This entry lists 16 films that contain selenium together with their surface energy and mean nearest-neighbour distance, which I obtained from PET-OMAD-S calculations in UPET 0.3.1.

```
crystal	crystal structure	film	surface energy (J/m²)	mean nearest-neighbour distance (Å)
Cd2SeS(110)	P4/mmm	5.5 Å	0.25	2.6510
SbSe3(100)	P4/mmm	11.6 Å	0.15	2.6725
Sn4PbSe5(100)	I4/mmm	4.2 Å	0.24	2.7626
MgSnSeS(11-20)	R3m	3.9 Å	0.26	2.5061
GaCuSe2(110)	I-42d	3.9 Å	0.35	2.3352
GaCdSbSe(11-20)	R3m	6.5 Å	0.42	2.5270
RhSe2(001)	Pa-3	9.1 Å	0.51	2.4324
Zn2HgSe3(100)	Imm2	8.2 Å	0.30	2.4293
Zn4CdSeS4(11-20)	R3m	7.9 Å	0.36	2.3063
TeSe(100)	C2	5.6 Å	0.38	2.7740
BeCd4Te3Se2(010)	Cm	8.7 Å	0.28	2.5160
CdSn3Se4(10-10)	R-3m	3.6 Å	0.41	2.6571
Zn3Hg2SeS4(010)	Imm2	7.9 Å	0.34	2.3379
TlNi2Se2(101)	I4/mmm	7.3 Å	0.42	2.3984
TiSnSe4(110)	Imma	7.8 Å	0.31	2.5147
MgSe(001)	rock salt	8.2 Å	0.40	2.6670
```

The surface energy and the mean nearest-neighbour distance appear unrelated here. Of all entries, RhSe2(001) comes out with the highest surface energy (0.51 J/m²), while SbSe3(100) has the lowest (0.15 J/m²).